For 13 crystals that contain caesium, the table gives minimum direct gaps as calculated with HSE03 in VASP. The crystal structures come from an earlier relaxation with PBEsol. The mean atomic mass follows directly from each formula.

| crystal | mean atomic mass (u) | minimum direct gap (eV) |
|---|---|---|
| Cs2GaAuCl6 (Fm-3m) | 74.5 | 0.3 |
| Cs2SnI6 (Fm-3m) | 127.3 | 0.5 |
| CsRbPtI6 (F-43m) | 130.5 | 1.0 |
| Cs2InAgBr6 (Fm-3m) | 96.8 | 1.0 |
| CsCuSe2 (Cmcm) | 88.6 | 1.4 |
| CsCu2F3 (Cmcm) | 52.8 | 2.3 |
| CsRbZrI6 (F-43m) | 119.0 | 2.4 |
| CsAu2Br3 (Cmcm) | 127.8 | 2.4 |
| CsCu2Br3 (Cmcm) | 83.3 | 3.2 |
| CsCu2I3 (Cmcm) | 106.8 | 3.4 |
| CsCu2Cl3 (Cmcm) | 61.1 | 3.5 |
| Cs2YAgI6 (Fm-3m) | 122.4 | 3.6 |
| Cs2SnCl6 (Fm-3m) | 66.4 | 3.7 |

In this table, minimum direct gap and mean atomic mass show no clear relation. The series CsCu2F3 2.3 eV, CsCu2Cl3 3.5 eV, CsCu2Br3 3.2 eV, CsCu2I3 3.4 eV replaces one element by the next in its group, yet the minimum direct gap follows no single direction.